## Crystals of space group P3m1: density and elastic constant C44

The table lists 6 crystals of space group P3m1. For each crystal it gives the density and elastic constant C44. All values were calculated with r2SCAN+D4 in VASP.

\begin{tabular}{lrr}
\hline
crystal & density (g/cm³) & C44 (GPa) \\
\hline
MgHgO2 & 7.46 & 5.3 \\
MgHgTe2 & 5.82 & 10.8 \\
Mg4Te3Se & 3.70 & 12.2 \\
MgHgSe2 & 5.76 & 12.4 \\
GaAlSb2 & 4.89 & 26.5 \\
GaAlAs2 & 4.53 & 35.9 \\
\hline
\end{tabular}

The density mostly falls as the elastic constant C44 grows. A few crystals may break this pattern. Compare GaAlSb2 with Mg4Te3Se. The elastic constant C44 is higher for GaAlSb2, at 26.5 GPa against 12.2 GPa. The density of GaAlSb2, 4.89 g/cm³, is nevertheless higher than that of Mg4Te3Se, 3.70 g/cm³. The highest density belongs to MgHgO2, with 7.46 g/cm³. The lowest belongs to Mg4Te3Se, with 3.70 g/cm³.